Minimum direct gaps for a set of crystals of three elements

Calculations with SCAN in GPAW 26.7.0 provide the minimum direct gaps of the 8 crystals of three elements shown in the table below. The structures used here are those obtained from a previous relaxation with r2SCAN. Unlike the other quantities, the mean atomic mass is not calculated but derived from the chemical formula.

```
crystal,mean atomic mass (u),minimum direct gap (eV)
WMoO6 (P4mm),47,0.506
HfTiSe4 (P2_1/m),90,0.613
YAuSn (half-Heusler),135,0.886
YTlSe2 (I4/mcm),113,1.796
SiSn3C4 (P-43m),54,1.985
Ge3SnO7 (C2),41,2.504
Al3GaH12 (R-3m),10,3.738
BaSiF6 (R-3m),35,8.689
```

The table shows a broad inverse tendency: where the mean atomic mass is higher, the minimum direct gap is usually smaller. One departure concerns YTlSe2 and WMoO6. With a mean atomic mass of 113 u, YTlSe2 exceeds WMoO6 (47 u), while its minimum direct gap, at 1.796 eV, is larger than that of WMoO6, at 0.506 eV. At the extremes of the table are BaSiF6, whose minimum direct gap of 8.689 eV is the largest minimum direct gap listed, and WMoO6, whose minimum direct gap of 0.506 eV is the smallest minimum direct gap.